Table of minimum direct gap and lattice parameter a for crystals of space group I-42d that contain selenium

The minimum direct gap and lattice parameter a of 9 crystals of space group I-42d that contain selenium are tabulated below. I obtained them from calculations with HSE06, carried out in VASP 6.6.1. The column with the mean atomic mass comes from the formula alone.

| crystal | mean atomic mass (u) | minimum direct gap (eV) | a (Å) |
|---|---|---|---|
| InCuSe2 | 84.08 | 0.85 | 5.83 |
| InAgSe2 | 95.16 | 0.98 | 6.17 |
| MgHgSe2 | 95.71 | 1.67 | 6.04 |
| Cd2SeS | 83.96 | 1.77 | 6.01 |
| AlCuSe2 | 62.12 | 2.30 | 5.63 |
| AlAgSe2 | 73.20 | 2.33 | 6.01 |
| CuBSe2 | 58.07 | 2.41 | 5.32 |
| NaInSe2 | 73.94 | 2.43 | 6.69 |
| MgZnSe2 | 61.91 | 2.99 | 5.83 |

I see a tendency for the lattice parameter a to follow the mean atomic mass: where the mean atomic mass is higher, the lattice parameter a is mostly larger too. An example against the trend: InCuSe2 has a higher mean atomic mass than AlAgSe2, 84.08 u compared with 73.20 u, and still a smaller lattice parameter a, 5.83 Å compared with 6.01 Å. Averaged over the 3 crystals that contain copper, the lattice parameter a is 5.59 Å, against 6.12 Å for the rest. Of all entries, NaInSe2 shows the largest lattice parameter a (6.69 Å), while CuBSe2 shows the smallest lattice parameter a (5.32 Å).